### Data set: elastic constant C33 and minimum optical phonon frequency of crystals of space group I4_1md

This table lists the elastic constant C33 and minimum optical phonon frequency of 11 crystals of space group I4_1md. We calculate all values with PBEsol in VASP.

```
crystal  C33 (GPa)  min. optical phonon at Γ (cm⁻¹)
Ga2TeS2         52                            46.40
MoAs           260                           124.95
YAlGe          168                            55.22
WP             348                           116.18
IrSnO4         478                           110.29
BaPdTe         119                            47.38
SrPdTe         129                            46.57
WAs            270                           100.68
LaAlSi         188                           111.05
NbN            642                           222.91
CaPdTe         142                            38.51
```

The data show a tendency for the minimum optical phonon frequency to follow the elastic constant C33, so crystals with a higher elastic constant C33 mostly show a higher minimum optical phonon frequency. IrSnO4 breaks the pattern relative to MoAs. Its elastic constant C33 is higher (478 GPa against 260 GPa), while its minimum optical phonon frequency is lower (110.29 cm⁻¹ against 124.95 cm⁻¹).

The series CaPdTe 142 GPa, SrPdTe 129 GPa, BaPdTe 119 GPa replaces one element by the next one down its group, and the elastic constant C33 drops at every step. At 642 GPa, the elastic constant C33 of NbN is the highest in the table. Ga2TeS2 sits at the other end with 52 GPa. Averaged over the 4 crystals that contain tellurium, the elastic constant C33 comes to 110 GPa. The other crystals give a mean of 336 GPa.